Lattice parameter a, phonon-limited resistivity at 300 K and c-axis product of resistivity and mean free path of crystals of space group I-4m2, as calculated

Let's start with the table. It holds the lattice parameter a, phonon-limited resistivity at 300 K and c-axis product of resistivity and mean free path of 7 crystals of space group I-4m2, all computed with r2SCAN in the unnamed code.

| crystal | a (Å) | resistivity from phonons at 300 K (μΩ cm) | c-axis product of resistivity and mean free path (×10⁻¹⁶ Ω m²) |
|---|---|---|---|
| BaMgAl3 | 4.626 | 23.2 | 33.0 |
| SrZnCuGe2 | 4.261 | 15.0 | 23.5 |
| InAgAu2 | 4.113 | 9.4 | 12.6 |
| SrCuPdGe2 | 4.344 | 23.3 | 10.9 |
| SrCuAgGe2 | 4.368 | 12.7 | 10.8 |
| InAu2Pd | 4.146 | 10.0 | 8.2 |
| InNiAu2 | 4.019 | 11.9 | 7.7 |

In general, a larger lattice parameter a comes with a higher phonon-limited resistivity at 300 K in this table, with some exceptions. Not every pair fits. For BaMgAl3 the lattice parameter a is 4.626 Å and for SrCuPdGe2 it is 4.344 Å, so BaMgAl3 is ahead there. Its phonon-limited resistivity at 300 K, however, is lower: 23.2 μΩ cm for BaMgAl3, 23.3 μΩ cm for SrCuPdGe2. The phonon-limited resistivity at 300 K spans from 9.4 μΩ cm for InAgAu2 up to 23.3 μΩ cm for SrCuPdGe2.